Point defects in crystals that contain tellurium: substitution energy and change in volume per atom

Each row gives the calculated substitution energy and change in volume per atom of one of 17 point defects in crystals that contain tellurium (PBE+D3(BJ), GPAW).

| crystal | crystal structure | defect | substitution energy (eV) | change in volume (%) |
|---|---|---|---|---|
| Hf4TeSe6S | Pm | P-doped, cell of 24 atoms | 1.703 | -1.732 |
| Al4TeSeS2 | P3m1 | P-doped, +1.5% biaxial strain in the (0001) plane, cell of 32 atoms | 1.851 | -1.714 |
| VWTe2S2 | P3m1 | Br-doped, cell of 24 atoms | -0.773 | -0.984 |
| Ga4TeSe2S | P3m1 | Sb-doped, cell of 32 atoms | 0.997 | -0.764 |
| ZrHfTe3Se | P3m1 | As-doped, cell of 36 atoms | 0.806 | -0.741 |
| WMoTe4 | P-6m2 | Nb-doped, cell of 24 atoms | -0.448 | -0.481 |
| HfPtTeSe3 | P3m1 | Zr-doped, cell of 24 atoms | -0.112 | -0.342 |
| W4Te3S5 | P3m1 | Nb-doped, cell of 36 atoms | -1.379 | -0.159 |
| WMoTe2S2 | P3m1 | Bi-doped, cell of 36 atoms | 1.311 | -0.111 |
| W2TeS3 | P3m1 | As-doped, cell of 24 atoms | 1.766 | -0.076 |
| Mo4TeSeS6 | P3m1 | Cl-doped, cell of 36 atoms | 1.202 | 0.039 |
| Ga4TeSe3 | P3m1 | Hg-doped, cell of 32 atoms | 1.030 | 0.099 |
| Ga2In2TeSe3 | P3m1 | Si-doped, cell of 32 atoms | 1.476 | 0.133 |
| GaTe | P-6m2 | Ge-doped, cell of 32 atoms | 1.196 | 0.317 |
| HfSiTe | P4/nmm | Br-doped, cell of 24 atoms | -0.454 | 1.355 |
| WTeSe | P3m1 | Sc-doped, cell of 36 atoms | -1.266 | 1.529 |
| MoTeS | P6_3mc | Sb-doped, cell of 24 atoms | 3.860 | 3.513 |

These data show no clear trend of substitution energy with change in volume per atom. Sb-doped MoTeS has the largest change in volume per atom in the table, 3.513 %, and P-doped Hf4TeSe6S the smallest, -1.732 %.

Neutral defects only, and atoms are exchanged with the pure elements.